**Calculated net spin moments per atom of crystals of space group Cmcm**

Below are the net spin moments per atom of 10 crystals of space group Cmcm. The values come from PBE calculations done in SIESTA 5.4.2, not from measurement. The mean atomic mass is listed for reference and follows from the formula, not from any calculation.

```
crystal  mean atomic mass (u)  net moment per atom (μB)
NaVCuO4                 28.78                     0.000
SrIrO3                  65.57                     0.081
ZrCoH3                  30.64                     0.130
CaIrO3                  56.06                     0.136
RbFe2S3                 48.89                     0.137
Fe2NiB3                 33.80                     0.272
CrNiO4                  29.11                     0.333
VPO4                    24.32                     0.333
LaMnSi2                 62.50                     0.483
TiFe2O5                 29.94                     1.223
```

The net spin moment per atom does not follow the mean atomic mass in any clear way in this set. TiFe2O5 has the largest net spin moment per atom in the table, 1.223 μB, and NaVCuO4 the smallest, 0.000 μB.